This table holds calculated values, not measured ones: the band gap, density and volume per atom of 8 crystals with the zinc-blende structure, obtained with PBEsol+D3(BJ)-ATM in the unnamed code. I did not calculate the mean atomic mass. It comes directly from the chemical formula.

```json
[
  {"crystal": "BeS", "band gap (eV)": 2.9, "density (g/cm³)": 2.5, "volume per atom (Å³)": 13.841, "mean atomic mass (u)": 20.54},
  {"crystal": "AlN", "band gap (eV)": 3.2, "density (g/cm³)": 3.3, "volume per atom (Å³)": 10.333, "mean atomic mass (u)": 20.49},
  {"crystal": "AlAs", "band gap (eV)": 1.3, "density (g/cm³)": 3.8, "volume per atom (Å³)": 22.296, "mean atomic mass (u)": 50.95},
  {"crystal": "AlSb", "band gap (eV)": 1.1, "density (g/cm³)": 4.4, "volume per atom (Å³)": 28.374, "mean atomic mass (u)": 74.37},
  {"crystal": "ZnTe", "band gap (eV)": 1.4, "density (g/cm³)": 5.9, "volume per atom (Å³)": 27.006, "mean atomic mass (u)": 96.49},
  {"crystal": "GaN", "band gap (eV)": 1.8, "density (g/cm³)": 6.2, "volume per atom (Å³)": 11.216, "mean atomic mass (u)": 41.87},
  {"crystal": "HgTe", "band gap (eV)": 0.0, "density (g/cm³)": 8.2, "volume per atom (Å³)": 33.361, "mean atomic mass (u)": 164.09},
  {"crystal": "HgSe", "band gap (eV)": 0.0, "density (g/cm³)": 8.3, "volume per atom (Å³)": 28.045, "mean atomic mass (u)": 139.78}
]
```

- As a tendency, the mean atomic mass and the density rise together in this table.
- Compare AlSb with GaN. Although AlSb has the higher mean atomic mass, 74.37 u against 41.87 u, its density of 4.4 g/cm³ is lower than that of GaN, 6.2 g/cm³.
- AlSb is the less dense of the two although its atoms are heavier. The reason is that they take up more room, 28.374 Å³ per atom against 11.216 Å³ for GaN.

I expect the band gaps from PBEsol+D3(BJ)-ATM to be smaller than measured ones, as they usually are.